# Computed band gap and volume per atom for crystals that contain hydrogen

We computed the band gap and volume per atom of 7 crystals that contain hydrogen at the PBEsol level in SIESTA, and the table gathers the values.

| crystal | structure | band gap (eV) | volume per atom (Å³) |
|---|---|---|---|
| NiH3 | R-3c | 0.00 | 5.7 |
| AgHgH3 | cubic perovskite | 0.00 | 11.1 |
| SrAuH3 | cubic perovskite | 0.00 | 12.0 |
| CaHF | P4_222 | 3.16 | 13.1 |
| ScHF2 | P4/mmm | 2.86 | 15.6 |
| VHI | P6_3/mmc | 0.00 | 22.6 |
| La2H2C | I-4m2 | 0.00 | 25.1 |

Of all the entries, La2H2C reaches the largest volume per atom (25.1 Å³), while NiH3 has the smallest volume per atom (5.7 Å³). The volume per atom and the band gap vary largely independently of each other across the table.